Computed density and formation energy for crystals of four elements

This table covers 12 crystals of four elements. Its columns give the density and formation energy, computed with r2SCAN using the unnamed code.

| crystal | density (g/cm³) | formation energy (eV/atom) |
|---|---|---|
| HfTa2Nb2N5 (R3m) | 12.17 | -1.2118 |
| Zr3V2Ru3Si (P-6) | 7.93 | -0.4307 |
| Ni3PdSi2Ge2 (Pm) | 7.52 | -0.3701 |
| Cd2PbSe2S (P-3m1) | 7.17 | -0.6734 |
| HgSiSnO (R3m) | 6.53 | -0.1630 |
| K2TaNbO6 (I4mm) | 5.80 | -2.8489 |
| LaY3Al4O12 (Im-3m) | 5.74 | -3.5442 |
| InBAsP (Pmm2) | 5.05 | 0.0428 |
| Al3Ga2InN6 (Pm) | 5.04 | -0.9914 |
| Ti3V3Al2C4 (P-3m1) | 4.72 | -0.7944 |
| Al4SiSnO10 (Amm2) | 4.28 | -2.8687 |
| CdCu2SiS4 (Aem2) | 4.22 | -0.5226 |

Put the formation energy next to the density. No clear pattern shows up in this set. Now split the table. 4 crystals contain aluminium. Their mean density is 4.95 g/cm³. The others average 7.05 g/cm³.